Calculated outward shift of the neighbours and maximum shift of a host atom for point defects in crystals that contain germanium

This brief covers 13 point defects in crystals that contain germanium. The outward shift of the neighbours and maximum shift of a host atom in the table come from my PBEsol calculations in GPAW.

| crystal | crystal structure | defect | mean outward shift of neighbours (Å) | max. shift of a host atom (Å) |
|---|---|---|---|---|
| PtGe2 | Pnnm | Pt-on-Ge antisite, cell of 24 atoms | 0.1 | 0.27 |
| Ge3TeSeS | P3m1 | Te-on-Se antisite, cell of 24 atoms | 0.1 | 0.11 |
| Si9Ge | I-4 | Ge-on-Si antisite (site 2 of 3), cell of 40 atoms | 0.0 | 0.04 |
| Si5GeN8 | Pm | N vacancy (site 8 of 8), cell of 27 atoms | 0.0 | 0.05 |
| Si2GeN4 | P2_1/m | N vacancy (site 2 of 4), cell of 27 atoms | -0.1 | 0.23 |
| Ge7Sn5 | C2 | Ge-on-Sn antisite (site 2 of 3), cell of 24 atoms | -0.1 | 0.24 |
| Si2GeC | Pmm2 | C vacancy (site 3 of 3), cell of 31 atoms | -0.2 | 0.33 |
| Si3Ge13 | Cm | Si vacancy (site 1 of 2), cell of 31 atoms | -0.3 | 0.36 |
| Si11Ge | P3m1 | Si vacancy (site 3 of 11), cell of 47 atoms | -0.3 | 0.59 |
| Si3Ge7 | R3m | Si vacancy (site 1 of 3), cell of 29 atoms | -0.4 | 0.68 |
| Si5Ge3Sn2 | Cm | Sn vacancy (next to 4 Ge), cell of 29 atoms | -0.5 | 0.71 |
| Si5Ge7 | Cm | Si vacancy (site 4 of 5), cell of 35 atoms | -0.5 | 2.04 |
| Si4Ge5Sn | Imm2 | Ge vacancy (next to 4 Si), cell of 29 atoms | -0.6 | 2.25 |

I see a tendency for a larger maximum shift of a host atom to go with a smaller outward shift of the neighbours. It is not without exceptions. I note an exception in the Pt-on-Ge antisite in PtGe2 and the Ge-on-Si antisite in Si9Ge. The maximum shift of a host atom is 0.27 Å for the Pt-on-Ge antisite in PtGe2 and 0.04 Å for the Ge-on-Si antisite in Si9Ge, and the outward shift of the neighbours is 0.1 Å and 0.0 Å, so the outward shift of the neighbours of the Pt-on-Ge antisite in PtGe2 is larger.